The entries in the table are the ionisation energy and band gap of 17 films with (11-20) faces that contain phosphorus, computed with r2SCAN in the unnamed plane-wave code. Before these calculations, the structures were relaxed with a different method, PBEsol.

```
crystal            crystal structure                    film  ionisation energy (eV)  band gap (eV)
Al4SbP3(11-20)                   R3m                   4.0 Å                    5.93           2.25
Al2InAsP2(11-20)                P3m1                   8.0 Å                    5.75           1.64
Al2GaInP4(11-20)                 R3m                   9.8 Å                    5.73           1.30
Ga5AsP4(11-20)                   R3m                   5.8 Å                    5.52           0.55
ScP(11-20)                  P6_3/mmc                   3.7 Å                    5.51           1.23
AlGa4P2N3(11-20)                 R3m                   6.8 Å                    5.48           1.64
In2TlP3(11-20)                  P3m1                   8.4 Å                    5.34           1.25
In5As3P2(11-20)                  R3m                   8.5 Å                    5.26           1.37
In2AsP(11-20)                    R3m                   6.3 Å                    5.25           0.73
AlIn4Sb2P3(11-20)                R3m                   8.6 Å                    5.20           1.31
In4As2PN(11-20)                  R3m                  10.2 Å                    5.18           0.60
AlInSbP(11-20)                   R3m                   6.3 Å                    5.15           0.29
AsP(11-20)                         –  9 Å, As at the surface                    5.11           0.31
Ga3SbAsP(11-20)                 P3m1                   8.1 Å                    5.08           1.10
Ga4SbAsP2(11-20)                 R3m                  10.0 Å                    5.06           0.85
AlB2AsP2(11-20)                 P3m1                   8.3 Å                    4.87           0.20
CaCdGeP2(11-20)               P6_3mc                   4.0 Å                    4.53           0.67
```

The highest ionisation energy in the table belongs to Al4SbP3(11-20) (5.93 eV), the lowest to CaCdGeP2(11-20) (4.53 eV). There is a general tendency in the table for the ionisation energy to be higher when the band gap is larger. The trend does not hold for AlIn4Sb2P3(11-20) and Ga5AsP4(11-20). With 1.31 eV, AlIn4Sb2P3(11-20) has the larger band gap (against 0.55 eV for Ga5AsP4(11-20)), but its ionisation energy is lower: 5.20 eV against 5.52 eV.